Calculations with LDA in GPAW gave the band gap, effective hole mass and effective electron mass listed here. The table holds 9 crystals that contain calcium. Unlike the other columns, the mean atomic mass is not computed. The formula gives it. Keep in mind that LDA usually gives band gaps smaller than the measured values.

\begin{tabular}{lrrrr}
\hline
crystal & mean atomic mass (u) & band gap (eV) & hole mass (mₑ) & electron mass (mₑ) \\
\hline
Ca2TaAlO6 (I4/m) & 38 & 4.016 & 1.887 & 1.25 \\
SrCaZrTiO6 (P-42c) & 36 & 2.840 & 1.112 & 1.05 \\
CaCdSi2O6 (C2/c) & 30 & 3.657 & 2.278 & 0.43 \\
NaCaP (P-62m) & 31 & 1.258 & 0.434 & 0.29 \\
Ca3PN (Pm-3m) & 33 & 0.634 & 0.223 & 0.26 \\
Ca3AsN (Pm-3m) & 42 & 0.571 & 0.183 & 0.22 \\
Ca3ZnO4 (Pm-3m) & 31 & 1.237 & 1.018 & 0.21 \\
Ca4SiI4 (P-43m) & 77 & 0.475 & 0.510 & 0.18 \\
CaZn3O4 (Pm-3m) & 38 & 0.887 & 0.805 & 0.18 \\
\hline
\end{tabular}

As a rule, a larger effective electron mass comes with a larger band gap. The rule is not strict. Ca3PN and Ca3ZnO4 are one exception. The effective electron mass of Ca3PN is larger (0.26 mₑ against 0.21 mₑ). But its band gap is smaller (0.634 eV against 1.237 eV). Compare also Ca3AsN with CaZn3O4. The effective electron mass is larger for Ca3AsN (0.22 mₑ) than for CaZn3O4 (0.18 mₑ). The band gap of Ca3AsN (0.571 eV) is nevertheless smaller than that of CaZn3O4 (0.887 eV). Consider the 5 crystals that contain oxygen. On average their effective electron mass is 0.62 mₑ. The remaining crystals average 0.24 mₑ.